For 9 crystals of the Cu3Au type, GPAW 26.7.0 calculations at the PBEsol+D4 level give the volume per atom and density shown below. Unlike the other columns, mean atomic mass is taken from the formula rather than calculated.

```
crystal  volume per atom (Å³)  mean atomic mass (u)  density (g/cm³)
AlCo3                    10.8                 50.95             7.80
Cu3Pd                    12.1                 74.26            10.22
TiRh3                    13.6                 89.15            10.91
Ni3Pt                    11.6                 92.79            13.27
InAg3                    17.2                109.61            10.55
PtMo3                    14.9                120.73            13.46
Rh3Ir                    13.5                125.24            15.44
NiPt3                    13.8                160.98            19.32
AgPt3                    15.0                173.28            19.14
```

By and large, the crystals with the larger volume per atom are also those with the higher mean atomic mass. Compare InAg3 with NiPt3. With 17.2 Å³, InAg3 has the larger volume per atom (against 13.8 Å³), yet its mean atomic mass of 109.61 u is lower than the 160.98 u of NiPt3. The largest volume per atom belongs to InAg3 (17.2 Å³), the smallest to AlCo3 (10.8 Å³). TiRh3 and NiPt3 have nearly the same volume per atom (13.6 Å³ and 13.8 Å³) but clearly different mean atomic masses (89.15 u and 160.98 u).